The table collects r2SCAN+D4 results from VASP 6.6.1 for the band gaps of 6 crystals of space group P2_1/c. We use crystal structures that were previously relaxed with PBE+D3(BJ). We take the mean atomic mass from the formula, so it does not depend on the calculations.

| crystal | mean atomic mass (u) | band gap (eV) |
|---|---|---|
| BiTeI | 154 | 1.374 |
| AuTeI | 150 | 0.985 |
| CuTe2I | 111 | 0.883 |
| CuTe2Br | 100 | 0.768 |
| CuTe2Cl | 89 | 0.620 |
| BiSe | 144 | 0.000 |

In most cases, the crystal with the higher mean atomic mass also has the larger band gap. Compared with CuTe2Br, BiSe has a higher mean atomic mass (144 u against 100 u) but a smaller band gap (0.000 eV against 0.768 eV), contrary to the trend.